The table lists 8 films with (0001) faces together with their surface energy, work function and maximum atomic spin moment. All values were calculated with PBE in the unnamed code.

```
crystal	crystal structure	film	surface energy (J/m²)	work function (eV)	max. spin moment of an atom (μB)
MgCuO3(0001)	R-3	13.7 Å	0.708	7.1	0.583
Fe2Ni9Pt(0001)	P-3m1	18.6 Å	2.120	5.1	3.083
Co3W(0001)	P6_3/mmc	6.1 Å	2.748	5.1	0.806
Co3Mo(0001)	P6_3/mmc	6.1 Å	2.615	5.0	0.881
Co(0001)	hcp	14.1 Å	2.144	5.0	1.751
TiCoO3(0001)	R-3	9.3 Å	0.720	4.8	2.486
Fe3Co2(0001)	R-3m	8.2 Å	2.616	4.3	2.652
Nd(0001)	P6_3/mmc	5.9 Å	0.656	3.0	3.850
```

The work function and the maximum atomic spin moment are roughly opposed here. A larger work function generally comes with a smaller maximum atomic spin moment. Fe2Ni9Pt(0001) and Co3Mo(0001) run against this tendency. Although Fe2Ni9Pt(0001) has the larger work function (5.1 eV, compared with 5.0 eV for Co3Mo(0001)), its maximum atomic spin moment of 3.083 μB is larger than the 0.881 μB of Co3Mo(0001). The maximum atomic spin moment ranges from 0.583 μB for MgCuO3(0001) to 3.850 μB for Nd(0001). So Nd(0001) has the largest value, and MgCuO3(0001) has the smallest.